For 10 crystals of space group C2/m that contain sulfur, we calculated the minimum direct gaps with PBE0@PBE as implemented in GPAW. Before these calculations, the structures were relaxed with PBE, which is a different method. The mean atomic mass in the table is not a result of the calculations. It follows directly from the chemical formula.

```
crystal,mean atomic mass (u),minimum direct gap (eV)
LiPS3,27,3.91
AlGaS3,39,3.15
AgPS3,47,3.64
Na2In2S3,53,2.78
GaInS3,56,2.31
Rb2GeS3,57,4.11
SbAsTe2S,97,1.34
Pb6S5O,118,1.20
Pb5TeS4,129,1.56
Pb6Te3Se2S,151,1.63
```

The minimum direct gap is largest for Rb2GeS3 and smallest for Pb6S5O. In most cases, the crystals with the higher mean atomic mass have the smaller minimum direct gap. The tendency does not hold for Rb2GeS3 and AlGaS3. Although Rb2GeS3 has a higher mean atomic mass, 57 u compared with 39 u, its minimum direct gap of 4.11 eV is larger than the 3.15 eV of AlGaS3.